# Comparing films with (110) faces by surface energy, density of states near the Fermi level and work function

The following table holds results for 12 films with (110) faces, namely their surface energy, density of states near the Fermi level and work function. These were computed with LDA in Quantum ESPRESSO 7.5.

```
crystal       crystal structure    film  surface energy (J/m²)  DOS within 0.2 eV of the Fermi level (states/eV per atom)  work function (eV)
HfTi2(110)                 C2/m   8.6 Å                  2.228                                                      1.395               3.673
Hf2Cu(110)               I4/mmm   4.4 Å                  2.128                                                      1.332               4.247
Ru(110)                     fcc  13.2 Å                  3.455                                                      1.138               4.717
Mo(110)                     bcc  13.2 Å                  3.314                                                      0.824               4.858
MnGa(110)                P4/mmm  11.3 Å                  1.893                                                      0.641               4.690
MnNi2Sb(110)            Heusler   8.3 Å                  1.264                                                      0.615               4.689
LaSe(110)             rock salt  12.7 Å                  1.088                                                      0.531               2.677
TiMoSi4(110)               F222   8.0 Å                  2.711                                                      0.516               4.486
AlCo(110)             CsCl type  11.9 Å                  2.516                                                      0.475               5.137
CoOsSb4(110)               P2/m   5.6 Å                  0.699                                                      0.357               4.438
AlIr(110)             CsCl type  10.5 Å                  2.211                                                      0.352               5.282
TaC(110)            zinc blende   8.4 Å                  2.617                                                      0.345               4.404
```

Knowing the density of states near the Fermi level of a crystal in this set says little about its work function. Looking at the density of states near the Fermi level column, HfTi2(110) comes out on top with 1.395 states/eV per atom and TaC(110) at the bottom with 0.345 states/eV per atom.